# Volume per atom, transverse speed of sound and bulk modulus of crystals of three elements

Here we look at 15 crystals of three elements. For each one, the table gives the volume per atom, transverse speed of sound and bulk modulus, calculated with PBEsol using the unnamed code.

| crystal | volume per atom (Å³) | transverse speed of sound (km/s) | bulk modulus (GPa) |
|---|---|---|---|
| Zr3C2N (P-3m1) | 12.45 | 5.144 | 246.19 |
| TaNbC2 (P4/nmm) | 10.98 | 4.399 | 332.95 |
| AlIn2N3 (Immm) | 11.22 | 4.020 | 198.33 |
| Al3CuRu2 (P4/mmm) | 13.12 | 3.752 | 181.33 |
| TiPdSi (P-62m) | 14.50 | 3.563 | 181.67 |
| MgScGe (P6_3/mmc) | 18.58 | 3.417 | 75.01 |
| ScTaO4 (Pnc2) | 11.54 | 3.275 | 181.13 |
| Al3CuPt (P3m1) | 15.34 | 3.191 | 135.20 |
| ThNi2P2 (P4/nmm) | 14.73 | 2.938 | 178.30 |
| TiCu4Ir (F-43m) | 12.29 | 2.598 | 205.91 |
| GaInS3 (R32) | 19.92 | 2.447 | 86.40 |
| ZnNiAg2 (P4/mmm) | 14.18 | 2.325 | 141.07 |
| Th2SiGe (Pmc2_1) | 24.19 | 2.006 | 99.28 |
| ZnCd2Te3 (C2) | 31.91 | 1.698 | 43.97 |
| Hg2TeS (P-4m2) | 29.74 | 1.237 | 49.37 |

In this table, a higher transverse speed of sound mostly comes with a higher bulk modulus. We should read this as a tendency, since not every pair of crystals follows it. MgScGe does not follow this pattern. Its transverse speed of sound of 3.417 km/s is higher than the 2.598 km/s of TiCu4Ir, yet its bulk modulus, 75.01 GPa, is lower than that of TiCu4Ir (205.91 GPa). The crystal with the highest transverse speed of sound is Zr3C2N (5.144 km/s), and the one with the lowest transverse speed of sound is Hg2TeS (1.237 km/s).